# The transverse speed of sound and Young's modulus of crystals of space group Amm2 that contain silver from calculations

Below, the table shows the transverse speed of sound and Young's modulus of 10 crystals of space group Amm2 that contain silver, as we calculate them with PET-MAD-S 1.6 in UPET. We obtain the mean atomic mass from the formula, not from the calculations.

```
crystal      transverse speed of sound (km/s)  mean atomic mass (u)  Young's modulus (GPa)
TiTaAl3Ag                               3.348                 69.61                  195.7
Li3AgPd2H4                              2.116                 34.56                   64.9
InAg9AuBi                               1.352                124.30                   55.6
In3Ag7Au2                               1.333                124.46                   53.6
Ca2InAg                                 2.058                 75.71                   47.2
In2Ag7Au2Sn                             1.247                124.78                   47.1
LiAg3Pd2H4                              1.383                 54.74                   43.6
InAg7Au2Sn2                             1.188                125.11                   42.7
Ca2ZnAg                                 1.996                 63.35                   41.2
Na4Ag2SbAs                              1.929                 63.05                   39.9
```

The highest transverse speed of sound we find is that of TiTaAl3Ag, 3.348 km/s, and the lowest transverse speed of sound is that of InAg7Au2Sn2, 1.188 km/s. The transverse speed of sound and the mean atomic mass mostly move in opposite directions: a higher transverse speed of sound usually comes with a lower mean atomic mass.

The trend breaks for TiTaAl3Ag and LiAg3Pd2H4. Although the transverse speed of sound of TiTaAl3Ag is higher (3.348 km/s, compared with 1.383 km/s for LiAg3Pd2H4), the mean atomic mass of TiTaAl3Ag is higher (69.61 u, compared with 54.74 u). Taking the 4 crystals that contain gold as one group, we obtain a mean transverse speed of sound of 1.280 km/s. The other crystals give 2.138 km/s.